Results for crystals of the Cu3Au type that contain iridium: volume per atom and density

Runs with PBE in VASP 6.6.1 give the volume per atom and density of 8 crystals of the Cu3Au type that contain iridium shown below. Mean atomic masses come from the chemical formulas, not from the calculations.

```
crystal  mean atomic mass (u)  volume per atom (Å³)  density (g/cm³)
HfIr3                  188.79                 15.57            20.13
ZrIr3                  166.97                 15.73            17.63
KIr3                   153.94                 16.97            15.06
SrIr3                  166.07                 17.66            15.62
RbIr3                  165.53                 18.01            15.26
CsIr3                  177.39                 18.56            15.87
IrSn3                  137.09                 22.26            10.23
Sr3Ir                  113.77                 31.80             5.94
```

- Across the table, densities and volumes per atom mostly move in opposite directions.
- Exceptions exist, among them CsIr3 and KIr3. The density of CsIr3 is higher (15.87 g/cm³ versus 15.06 g/cm³), while its volume per atom is larger (18.56 Å³ versus 16.97 Å³).
- Density is mean atomic mass over volume per atom. For CsIr3 the volume per atom is larger than for KIr3, but the mean atomic mass is also larger, 177.39 u against 153.94 u. That is why CsIr3 ends up denser.
- The volume per atom ranges from 15.57 Å³ for HfIr3 to 31.80 Å³ for Sr3Ir.
- Down one group, the volume per atom rises at each step: KIr3 16.97 Å³, RbIr3 18.01 Å³, CsIr3 18.56 Å³.